The table lists the densities of states near the Fermi level of 13 crystals of space group R3, calculated with PBE in GPAW. We take the crystal structures from an earlier relaxation with PBEsol. The formula alone fixes the mean atomic mass, so it is not a calculated result.

| crystal | DOS within 0.2 eV of the Fermi level (states/eV per atom) | mean atomic mass (u) |
|---|---|---|
| Hf3Nb3SnSb | 1.25 | 132 |
| Zr3Nb3SnSb | 1.36 | 99 |
| FePt3Si4 | 0.44 | 94 |
| Ti3Nb3SnSb | 1.40 | 83 |
| Co3PtSi4 | 0.43 | 61 |
| GaHgSn2O6 | 0.11 | 60 |
| TiRu2BiO6 | 0.70 | 55 |
| Co3NiSi4 | 0.39 | 43 |
| CoNi3Si4 | 0.27 | 43 |
| Ti3InO6 | 0.51 | 35 |
| Si7Ge | 0.10 | 34 |
| Ti2MnCoO6 | 0.38 | 31 |
| Si7C | 0.13 | 26 |

Ti3Nb3SnSb has the highest density of states near the Fermi level in the table, 1.40 states/eV per atom, and Si7Ge the lowest, 0.10 states/eV per atom. A higher mean atomic mass tends to go with a higher density of states near the Fermi level.

Compare GaHgSn2O6 with Ti3InO6: GaHgSn2O6 has the higher mean atomic mass (60 u versus 35 u) but the lower density of states near the Fermi level (0.11 states/eV per atom versus 0.51 states/eV per atom). We split the table: the 3 crystals that contain niobium average 1.34 states/eV per atom in density of states near the Fermi level, the others 0.35 states/eV per atom.